Using GPAW 26.7.0, the surface energy and minimum direct gap of 10 films that contain magnesium were calculated with PBEsol. The results are set out in the table below.

```
crystal             crystal structure    film  surface energy (J/m²)  minimum direct gap (eV)
Mg2AsI(11-20)                     R3m  11.0 Å                   0.35                      1.2
MgCdF4(100)                      Cmmm   3.5 Å                   0.76                      3.0
MgScSe2I(100)                   I-4m2   8.5 Å                   0.32                      0.8
CaMgO2(10-10)                    R-3m   3.7 Å                   1.48                      2.5
Mg3Zn2CdTe6(10-10)               P31m  13.4 Å                   0.30                      1.9
Mg2CdO3(110)                   I4/mmm   6.7 Å                   0.68                      2.2
Mg3P2(11-20)                    P-3m1  10.3 Å                   0.96                      0.8
MgZnPI(11-20)                    P3m1   6.4 Å                   0.37                      1.6
Mg2Ge(111)               antifluorite   3.7 Å                   0.69                      0.6
MgCd3S4(010)                   P2_1/m   7.6 Å                   0.72                      0.5
```

Knowing the surface energy of a crystal in this table tells us little about its minimum direct gap. Although Mg2CdO3(110) and Mg2Ge(111) are almost alike in surface energy (0.68 J/m² against 0.69 J/m²), they are clearly apart in minimum direct gap, with 2.2 eV and 0.6 eV. Averaged over the 3 crystals that contain iodine, the surface energy is 0.35 J/m². Over the remaining crystals it is 0.80 J/m². The surface energy ranges from 0.30 J/m² for Mg3Zn2CdTe6(10-10) to 1.48 J/m² for CaMgO2(10-10).